The following table contains 19 crystals that contain antimony. For each, the net spin moment per atom and volume per atom were computed with PBE in VASP.

| crystal | structure | net moment per atom (μB) | volume per atom (Å³) |
|---|---|---|---|
| KVSb4 | Pnma | 0.000 | 30.3 |
| BaNi4Sb6 | C2/c | 0.000 | 22.5 |
| Cs2Fe5Sb4 | Cmcm | 1.086 | 24.4 |
| Zr10CrSb5 | I422 | 0.062 | 21.8 |
| TmSb | NiAs type | 0.757 | 31.0 |
| Mn4SbAs3 | P-6m2 | 1.474 | 17.1 |
| Zr2Mn3Sb4 | P2/m | 0.879 | 21.4 |
| V4CoSb2 | I4/mcm | 0.016 | 16.3 |
| BaNi5Sb3 | Cmcm | 0.000 | 18.6 |
| CaMn2Sb2 | P-3m1 | 0.000 | 25.7 |
| La4Mn3Sb8 | P-4m2 | 0.285 | 27.5 |
| Sr2VSbO6 | Pm | 0.075 | 16.3 |
| Co3Cu7Sb3 | P6_3 | 0.054 | 13.9 |
| MnCoBi2Sb2 | Pm | 0.398 | 23.1 |
| Ca5Ni2Sb6 | Pbam | 0.000 | 28.2 |
| LaCo4Sb12 | Im-3 | 0.000 | 23.0 |
| Zn7Co9Sb2As6 | Fm-3m | 0.085 | 15.2 |
| FeRuSb2O6 | C2/m | 0.503 | 12.8 |
| Lu5Ni2Sb | I4/mcm | 0.000 | 22.8 |

Averaged over the 5 crystals that contain manganese, the net spin moment per atom is 0.607 μB. For the others, the average is 0.188 μB. No clear relation between the net spin moment per atom and the volume per atom can be seen in this table.